Calculations with HSEsol in the unnamed plane-wave code gave the density of states near the Fermi level, density and volume per atom listed here for 8 crystals that contain sulfur. The column of mean atomic mass is derived from the formula alone and involves no calculation.

| crystal | structure | DOS within 0.2 eV of the Fermi level (states/eV per atom) | density (g/cm³) | mean atomic mass (u) | volume per atom (Å³) |
|---|---|---|---|---|---|
| Hf2S | P6_3/mmc | 0.31 | 11.4 | 130 | 18.9 |
| TaS | NiAs type | 0.46 | 11.9 | 107 | 14.8 |
| NbS | NiAs type | 0.52 | 6.9 | 62 | 14.9 |
| Ti2S | P6_3/mmc | 0.41 | 4.6 | 43 | 15.3 |
| NiS | NiAs type | 0.47 | 6.0 | 45 | 12.6 |
| CdSnS2 | P4/mmm | 0.14 | 5.7 | 74 | 21.5 |
| Zr2S | P6_3/mmc | 0.30 | 6.0 | 72 | 19.7 |
| CdPbS2 | P4/mmm | 0.08 | 7.0 | 96 | 22.7 |

The volume per atom and the density of states near the Fermi level tend to move in opposite directions: a larger volume per atom usually goes with a lower density of states near the Fermi level. Compare NbS and TaS: the volume per atom is 14.9 Å³ for NbS and 14.8 Å³ for TaS, while the density of states near the Fermi level is 0.52 states/eV per atom and 0.46 states/eV per atom. So the crystal with the larger volume per atom here has the higher density of states near the Fermi level. Of all entries, NbS has the highest density of states near the Fermi level (0.52 states/eV per atom) and CdPbS2 the lowest (0.08 states/eV per atom). The series Ti2S 0.41 states/eV per atom, Zr2S 0.30 states/eV per atom, Hf2S 0.31 states/eV per atom shows no consistent rise or fall in the density of states near the Fermi level down the group.